**Crystals of space group I4mm compared by effective electron mass and band gap**

Each of the 16 crystals of space group I4mm in the table has its effective electron mass and band gap listed, as calculated with r2SCAN in VASP 6.6.1.

| crystal | electron mass (mₑ) | band gap (eV) |
|---|---|---|
| LaMgScO4 | 0.65 | 3.21 |
| Ba4BiPS | 0.33 | 0.86 |
| BaCa2PbBiSbS | 0.33 | 0.65 |
| Ge4SnTe2Se3 | 0.18 | 0.38 |
| Sc4AlIn2N7 | 0.29 | 0.52 |
| Mg2ZnSnO4 | 0.35 | 2.18 |
| HfSnPb2O6 | 0.32 | 2.89 |
| Ca3HfTiO7 | 0.71 | 2.18 |
| Mg4PbSe2S3 | 0.36 | 1.33 |
| Sr3ZrHfO7 | 0.55 | 3.88 |
| Mg2ZrTiO6 | 0.52 | 3.47 |
| TiWO5 | 0.41 | 1.08 |
| Hg2IF | 0.70 | 2.23 |
| LaLuMgO4 | 0.55 | 3.38 |
| K2SnI4BrCl | 0.29 | 0.80 |
| SrCaTi2O6 | 0.64 | 2.39 |

Of all entries, Sr3ZrHfO7 has the largest band gap (3.88 eV) and Ge4SnTe2Se3 the smallest band gap (0.38 eV). In most pairs, the crystal with the larger band gap also has the larger effective electron mass. The tendency does not hold for Mg2ZrTiO6 and Ca3HfTiO7. The band gap of Mg2ZrTiO6 is larger, at 3.47 eV against 2.18 eV, but its effective electron mass is smaller: 0.52 mₑ against 0.71 mₑ. A mean band gap of 2.74 eV holds for the 9 crystals that contain oxygen, compared with 0.97 eV for the others.